Calculated electron affinity, minimum direct gap and ionisation energy for films that contain copper

The table below lists the electron affinity, minimum direct gap and ionisation energy of 8 films that contain copper, calculated with HSE03 in VASP 6.6.1. The crystal structures had been relaxed with PBEsol before these calculations.

```
crystal,crystal structure,film,electron affinity (eV),minimum direct gap (eV),ionisation energy (eV)
Cu2SnS3(010),Cc,17.1 Å,4.82,0.652,5.47
GaCu2BSe4(100),I-4,10.8 Å,4.99,0.876,5.71
AlCuSe2(110),I-42d,5.9 Å,4.78,1.525,6.09
Cu2O(111),Pn-3m,9.8 Å,3.89,1.650,5.54
LaCuSeO(100),P4/nmm,6.0 Å,2.10,1.738,3.82
CuH(10-10),wurtzite,12.2 Å,3.77,1.762,4.98
CuI(110),zinc blende,10.5 Å,2.73,2.709,5.43
AlGaCu2O4(10-10),P-3m1,12.6 Å,3.55,2.717,5.65
```

- The minimum direct gap was largest for AlGaCu2O4(10-10) (2.717 eV) and smallest for Cu2SnS3(010) (0.652 eV).
- On the whole, the minimum direct gap tended to be smaller where the electron affinity was larger.
- Comparing AlGaCu2O4(10-10) with LaCuSeO(100) gave an exception. AlGaCu2O4(10-10) had a larger electron affinity, 3.55 eV against 2.10 eV, and still a minimum direct gap that was larger, 2.717 eV against 1.738 eV.
- The electron affinity hardly separated Cu2SnS3(010) (4.82 eV) from AlCuSe2(110) (4.78 eV). The minimum direct gap did: 0.652 eV for Cu2SnS3(010), 1.525 eV for AlCuSe2(110).